Band gap, density and mean nearest-neighbour distance across crystals of space group Pnma

We calculated the band gap, density and mean nearest-neighbour distance for 18 crystals of space group Pnma, using PBEsol in Quantum ESPRESSO 7.5, and collected the results in the table that follows. The mean atomic mass isn't a result of the calculations. It follows directly from the formula. Keep in mind that PBEsol usually gives band gaps smaller than those measured.

| crystal | band gap (eV) | density (g/cm³) | mean nearest-neighbour distance (Å) | mean atomic mass (u) |
|---|---|---|---|---|
| Cu2Ge | 0.000 | 8.623 | 2.5450 | 66.57 |
| MnAs | 0.000 | 7.907 | 2.3338 | 64.93 |
| CoB | 0.000 | 7.707 | 1.9513 | 34.87 |
| MnB | 0.000 | 6.747 | 1.9691 | 32.87 |
| LaTiO3 | 0.000 | 6.469 | 2.0877 | 46.95 |
| TiCoSi | 0.000 | 5.915 | 2.3687 | 44.96 |
| BaO2 | 3.467 | 5.767 | 1.7999 | 56.44 |
| BiSeCl | 1.470 | 5.711 | 2.8470 | 107.80 |
| BaF2 | 7.012 | 5.494 | 2.6196 | 58.44 |
| WSbO5 | 0.000 | 5.479 | 1.9084 | 55.09 |
| MnSeO3 | 0.950 | 5.032 | 1.8197 | 36.38 |
| SrF2 | 7.175 | 4.802 | 2.4468 | 41.87 |
| CaMnO3 | 0.515 | 4.660 | 1.9750 | 28.60 |
| RbCaI3 | 3.364 | 4.172 | 3.1991 | 101.25 |
| Sc2SnO5 | 2.978 | 4.035 | 1.9588 | 36.08 |
| K2SnO3 | 2.306 | 3.918 | 2.2144 | 40.82 |
| Mg2SiO4 | 4.735 | 3.207 | 1.7623 | 20.10 |
| CaCO3 | 4.750 | 2.703 | 1.5011 | 20.02 |

If you run down the column, Cu2Ge has the highest density at 8.623 g/cm³, and CaCO3 has the lowest at 2.703 g/cm³. On the whole, the larger the band gap, the lower the density, as a rule rather than without fail. The tendency does not hold for every pair. BaO2 has the larger band gap (3.467 eV against 0.515 eV for CaMnO3), yet its density of 5.767 g/cm³ is higher than that of CaMnO3, at 4.660 g/cm³. Of the crystals here, 3 contain calcium. Their mean density is 3.845 g/cm³, against 5.788 g/cm³ for the others.